Here we have 12 point defects in crystals that contain carbon, and for each one the table lists the maximum shift of a host atom, outward shift of the neighbours and defect formation energy, all calculated with PET-OMat-S in UPET.

<table>
<tr><th>crystal</th><th>crystal structure</th><th>defect</th><th>max. shift of a host atom (Å)</th><th>mean outward shift of neighbours (Å)</th><th>defect formation energy (eV)</th></tr>
<tr><td>Nb3CN2</td><td>R32</td><td>C-on-N antisite, cell of 24 atoms</td><td>0.01</td><td>0.00</td><td>1.98</td></tr>
<tr><td>Ta4CN</td><td>P-3m1</td><td>N-on-C antisite, cell of 24 atoms</td><td>0.01</td><td>0.00</td><td>-0.79</td></tr>
<tr><td>HfTiCO</td><td>R3m</td><td>Ti-on-Hf antisite, cell of 28 atoms</td><td>0.02</td><td>-0.02</td><td>-0.04</td></tr>
<tr><td>ZrTaC2</td><td>P4/mmm</td><td>Zr-on-Ta antisite, cell of 32 atoms</td><td>0.05</td><td>0.05</td><td>-0.64</td></tr>
<tr><td>TaNbC2</td><td>P-6m2</td><td>Nb vacancy, cell of 31 atoms</td><td>0.08</td><td>0.03</td><td>3.92</td></tr>
<tr><td>Ti2NbCN2</td><td>P3m1</td><td>Nb vacancy, cell of 23 atoms</td><td>0.10</td><td>0.03</td><td>2.96</td></tr>
<tr><td>Hf3C2N</td><td>Immm</td><td>N vacancy, cell of 29 atoms</td><td>0.11</td><td>0.07</td><td>3.59</td></tr>
<tr><td>Ta2Nb2CN3</td><td>P3m1</td><td>Ta vacancy (next to 6 N), cell of 31 atoms</td><td>0.13</td><td>0.10</td><td>3.66</td></tr>
<tr><td>Mg2Co3Ni3C2</td><td>P-4m2</td><td>Co-on-Mg antisite (next to 4 Co and 8 Ni), cell of 40 atoms</td><td>0.15</td><td>-0.08</td><td>1.85</td></tr>
<tr><td>Si3GePb3C5</td><td>P3m1</td><td>Ge-on-Pb antisite (site 2 of 3), cell of 36 atoms</td><td>0.30</td><td>-0.24</td><td>-2.27</td></tr>
<tr><td>Si7SnC8</td><td>Pm</td><td>Si vacancy (site 7 of 7), cell of 31 atoms</td><td>0.41</td><td>0.19</td><td>6.94</td></tr>
<tr><td>Ge7C</td><td>P-43m</td><td>Ge vacancy (next to 4 Ge), cell of 31 atoms</td><td>0.46</td><td>-0.41</td><td>1.45</td></tr>
</table>

If we look down the outward shift of the neighbours column, the Si vacancy in Si7SnC8 has the largest outward shift of the neighbours, 0.19 Å, while the Ge vacancy in Ge7C has the smallest outward shift of the neighbours, -0.41 Å. There's a trend here: go to a larger outward shift of the neighbours and the defect formation energy tends to be higher too. Take the Zr-on-Ta antisite in ZrTaC2 and the C-on-N antisite in Nb3CN2, though. The outward shift of the neighbours of the Zr-on-Ta antisite in ZrTaC2 is larger, 0.05 Å to 0.00 Å, but its defect formation energy, at -0.64 eV, is lower than the 1.98 eV of the C-on-N antisite in Nb3CN2. Look also at the N-on-C antisite in Ta4CN and the Ge vacancy in Ge7C. With 0.00 Å against -0.41 Å, the N-on-C antisite in Ta4CN has the larger outward shift of the neighbours, but its defect formation energy of -0.79 eV is lower than the 1.45 eV of the Ge vacancy in Ge7C, so this pair breaks the tendency as well.